This table collects 6 films that contain selenium. Their ionisation energy and minimum direct gap were calculated with VASP 6.6.1 at the LAK level. We started from structures that had been relaxed with HSE06.

```
crystal           crystal structure    film  ionisation energy (eV)  minimum direct gap (eV)
SnPb4TeSe4(010)                 R3m   8.7 Å                   4.557                    1.231
MgSn2Pb2Se5(010)               Imm2  12.0 Å                   4.316                    1.356
AlCdAsSe(11-20)                 R3m   6.2 Å                   5.606                    1.476
Pb7Se2S5(110)                  C2/m   8.2 Å                   4.932                    1.611
Ag2SiSe3(100)                Cmc2_1  12.0 Å                   5.630                    1.872
ZnAlAsSe(11-20)                 R3m   8.0 Å                   5.920                    2.687
```

Of all entries, SnPb4TeSe4(010) has the smallest minimum direct gap and ZnAlAsSe(11-20) the largest, at 1.231 eV and 2.687 eV respectively. There is a general trend in the table for the ionisation energy to be higher where the minimum direct gap is larger.

An example that goes the other way: the minimum direct gap of MgSn2Pb2Se5(010) (1.356 eV) is larger than that of SnPb4TeSe4(010) (1.231 eV), and still MgSn2Pb2Se5(010) has a lower ionisation energy, 4.316 eV compared with 4.557 eV. Averaged over the 3 crystals that contain lead, the minimum direct gap is 1.399 eV. For the remaining crystals it is 2.012 eV.